This table covers 11 crystals of four elements. Their mean nearest-neighbour distance, formation energy and density come from SevenNet-0 calculations run in SevenNet 0.13.0. Of the quantities shown, the mean atomic mass is the one set by the formula alone.

```
crystal            mean atomic mass (u)  mean nearest-neighbour distance (Å)  formation energy (eV/atom)  density (g/cm³)
Ta3Co3SiGe2 (P-6)                 99.22                                 2.45                       -0.47           11.791
TaPb2BiO6 (Amm2)                  90.03                                 2.07                       -1.74            8.426
Nb3RuCN2 (I4mm)                   59.97                                 2.16                       -0.43            8.239
NbCr2MoN4 (Pmm2)                  43.61                                 2.06                       -0.47            7.498
CrMo2SiN4 (P-6m2)                 41.00                                 2.04                       -0.33            7.247
SrTi2PbO6 (I4mm)                  48.65                                 2.03                       -2.76            6.238
CaYbMg4Bi4 (C2/m)                114.63                                 3.02                       -0.53            6.177
ZrGeSn2O8 (Cmm2)                  44.11                                 2.00                       -2.05            6.084
Mg2HfSiO6 (R3)                    35.12                                 1.90                       -2.92            5.657
Sr6SnPbO2 (Fm-3m)                 88.36                                 2.82                       -1.52            5.212
MgZn2CdO4 (P1)                    41.43                                 2.01                       -1.61            4.894
```

Crystals with a higher mean atomic mass mostly have a larger mean nearest-neighbour distance as well. ZrGeSn2O8 and CrMo2SiN4 run against this tendency: ZrGeSn2O8 has the higher mean atomic mass (44.11 u against 41.00 u), yet its mean nearest-neighbour distance is smaller, 2.00 Å against 2.04 Å.